## Table of work function, mean nearest-neighbour distance, surface energy and density of states near the Fermi level for films with (101) faces

For 8 films with (101) faces, the work function, mean nearest-neighbour distance, surface energy and density of states near the Fermi level were calculated with r2SCAN using VASP, and the results are collected below.

| crystal | crystal structure | film | work function (eV) | mean nearest-neighbour distance (Å) | surface energy (J/m²) | DOS within 0.2 eV of the Fermi level (states/eV per atom) |
|---|---|---|---|---|---|---|
| CuO(101) | P4_2/mmc | 10.1 Å | 5.46 | 1.8780 | 0.810 | 0.6 |
| BaIr2B2(101) | I4/mmm | 11.1 Å | 4.26 | 2.2457 | 1.491 | 0.4 |
| TlNi2S2(101) | I4/mmm | 7.1 Å | 4.80 | 2.3010 | 0.425 | 0.8 |
| NiSi(101) | P4/mmm | 10.1 Å | 4.75 | 2.3994 | 0.648 | 0.3 |
| KNi2Se2(101) | I4/mmm | 3.7 Å | 4.39 | 2.4640 | 0.348 | 0.8 |
| Al3Ru2(101) | I4/mmm | 9.0 Å | 3.89 | 2.5014 | 2.723 | 0.4 |
| Zr2Ir(101) | I4/mcm | 4.3 Å | 3.64 | 2.5929 | 1.795 | 1.2 |
| Cd(101) | I4/mmm | 13.9 Å | 4.25 | 2.9790 | 0.726 | 0.4 |

Across the table, a larger work function generally occurs with a smaller mean nearest-neighbour distance. NiSi(101) runs against this trend: its work function is larger than that of BaIr2B2(101) (4.75 eV against 4.26 eV), yet its mean nearest-neighbour distance is larger (2.3994 Å against 2.2457 Å). BaIr2B2(101) and Cd(101) nearly match in work function (4.26 eV, 4.25 eV) but not in mean nearest-neighbour distance (2.2457 Å, 2.9790 Å).